Using GPAW with PBEsol, I calculated the mean nearest-neighbour distance and effective electron mass of 7 single layers that contain sulfur, and these are the values.

```
crystal      mean nearest-neighbour distance (Å)  electron mass (mₑ)
Bi4Se5S                                   2.8687                 0.1
Ga4In2Se3S3                               2.4143                 0.2
Ga2In2SeS3                                2.4512                 0.2
GaIn3S4                                   2.4466                 0.2
Hf2Se3S                                   2.6056                 0.3
HfSn3Se6S2                                2.6385                 0.3
ZrS2                                      2.5472                 0.5
```

The effective electron mass and the mean nearest-neighbour distance do not appear to be related in any clear way here. Bi4Se5S has the largest mean nearest-neighbour distance in the table (2.8687 Å), and Ga4In2Se3S3 has the smallest mean nearest-neighbour distance (2.4143 Å).